The table below lists the ionisation energy and band gap of 9 films that contain oxygen, all calculated with PBE in SIESTA.

```json
[
  {"crystal": "BaWO4(001)", "crystal structure": "I4_1/a", "film": "6.5 Å", "ionisation energy (eV)": 6.5, "band gap (eV)": 4.55},
  {"crystal": "ScTaO4(010)", "crystal structure": "C2/c", "film": "5.4 Å", "ionisation energy (eV)": 6.1, "band gap (eV)": 3.60},
  {"crystal": "SiO2(0001)", "crystal structure": "P3_121", "film": "5.5 Å", "ionisation energy (eV)": 8.3, "band gap (eV)": 3.44},
  {"crystal": "YScO3(100)", "crystal structure": "Pnma", "film": "8.6 Å", "ionisation energy (eV)": 5.6, "band gap (eV)": 3.40},
  {"crystal": "TiO2(010)", "crystal structure": "Pbca", "film": "4.6 Å", "ionisation energy (eV)": 7.9, "band gap (eV)": 3.35},
  {"crystal": "La2ScInO6(010)", "crystal structure": "P2_1/c", "film": "11.5 Å", "ionisation energy (eV)": 5.3, "band gap (eV)": 2.68},
  {"crystal": "Hf2Ti2SeO7(100)", "crystal structure": "–", "film": "8 Å, Se at the surface", "ionisation energy (eV)": 7.0, "band gap (eV)": 2.57},
  {"crystal": "NbVO5(100)", "crystal structure": "Pmn2_1", "film": "3.7 Å", "ionisation energy (eV)": 6.8, "band gap (eV)": 2.38},
  {"crystal": "In2O3(10-11)", "crystal structure": "R-3c", "film": "9.2 Å", "ionisation energy (eV)": 6.4, "band gap (eV)": 0.82}
]
```

- The band gap is largest for BaWO4(001), at 4.55 eV, and smallest for In2O3(10-11), at 0.82 eV.
- In this table, the band gap and the ionisation energy show no clear relation to each other.
- With band gaps of 3.44 eV and 3.40 eV, SiO2(0001) and YScO3(100) are almost alike in this respect, yet the ionisation energy is 8.3 eV for the one and 5.6 eV for the other.